### Crystals of two elements, calculated volume per atom, elastic constant C33, elastic constant C11 and elastic constant C12

Below are 18 crystals of two elements with their volume per atom, elastic constant C33, elastic constant C11 and elastic constant C12. Each value was computed in UPET at the PET-MAD-S 1.6 level.

| crystal | structure | volume per atom (Å³) | C33 (GPa) | C11 (GPa) | C12 (GPa) |
|---|---|---|---|---|---|
| CdBi2 | I4_122 | 35.2 | 45.91 | 30.6 | 23 |
| Ca2As | I4/mmm | 27.1 | 121.93 | 83.1 | 17 |
| Si3Sn | P3m1 | 23.6 | 165.80 | 127.0 | 47 |
| Si9Sn | R3m | 21.5 | 169.16 | 149.5 | 48 |
| In2Ag3 | R-3m | 19.9 | 108.19 | 81.2 | 64 |
| Sc3Ru2 | P6_3/m | 19.8 | 210.82 | 126.9 | 83 |
| Hf3Ru2 | P6_3/m | 19.5 | 220.97 | 176.1 | 129 |
| InAu5 | R32 | 18.4 | 129.06 | 130.3 | 97 |
| HfAl | P4/mmm | 18.4 | 165.65 | 190.5 | 65 |
| TaNb7 | I4/mmm | 18.2 | 139.39 | 124.9 | 107 |
| Ti4Al3 | P6/mmm | 16.2 | 209.88 | 218.7 | 45 |
| Ga2Pd | I4/mcm | 16.1 | 149.05 | 130.8 | 106 |
| TaAl3 | I4/mmm | 15.6 | 266.02 | 247.5 | 95 |
| WP | I4_1md | 14.4 | 337.89 | 412.4 | 209 |
| Si3N4 | P6_3/m | 10.4 | 525.44 | 402.4 | 183 |
| SiC | wurtzite | 10.4 | 504.46 | 459.7 | 104 |
| MoN | NiAs type | 10.0 | 520.22 | 462.9 | 218 |
| TaB2 | P6/mmm | 9.1 | 405.16 | 501.6 | 106 |

A higher elastic constant C33 usually goes with a higher elastic constant C11 in this table. Not all pairs follow the trend. Sc3Ru2 has a higher elastic constant C33 than HfAl (210.82 GPa vs. 165.65 GPa). Its elastic constant C11 is lower, though: 126.9 GPa vs. 190.5 GPa.